### Computed Young's moduli of crystals that contain arsenic

For 13 crystals that contain arsenic we calculated the Young's moduli with SevenNet-0+D3(BJ) in SevenNet, and the table collects the results. The column with the mean atomic mass needs no calculation at all. You can read it off the formula.

| crystal | structure | mean atomic mass (u) | Young's modulus (GPa) |
|---|---|---|---|
| Al2SbAs | Pmm2 | 62.66 | 58.13 |
| Bi3AsO7 | P-1 | 73.99 | 104.43 |
| GaIn6As6P | Imm2 | 88.51 | 52.44 |
| Sc2AsPO8 | I-4m2 | 26.98 | 176.39 |
| AlGa2InSbAs3 | P3m1 | 78.47 | 49.55 |
| Al6Sb3AsP2 | P31m | 55.34 | 60.41 |
| In5Sb4As | Imm2 | 113.61 | 32.30 |
| Al8As3P5 | Pm | 37.22 | 84.54 |
| NaBiAsBr | R3m | 96.70 | 29.17 |
| Bi5AsTe3Se3 | P3m1 | 144.96 | 31.18 |
| In8As3P5 | Pm | 81.14 | 62.47 |
| Ga2InAs3 | Imm2 | 79.84 | 58.14 |
| AlGa2As3 | Imm2 | 65.20 | 75.98 |

As a rough pattern, crystals with a higher mean atomic mass tend to have a lower Young's modulus, though not every pair follows it. One pair that breaks the pattern is Bi3AsO7 and Al6Sb3AsP2. The mean atomic mass of Bi3AsO7 is 73.99 u and that of Al6Sb3AsP2 is 55.34 u, yet the Young's modulus of Bi3AsO7, 104.43 GPa, is higher than the 60.41 GPa of Al6Sb3AsP2. If you scan the Young's modulus column, the top value belongs to Sc2AsPO8 with 176.39 GPa and the bottom value to NaBiAsBr with 29.17 GPa.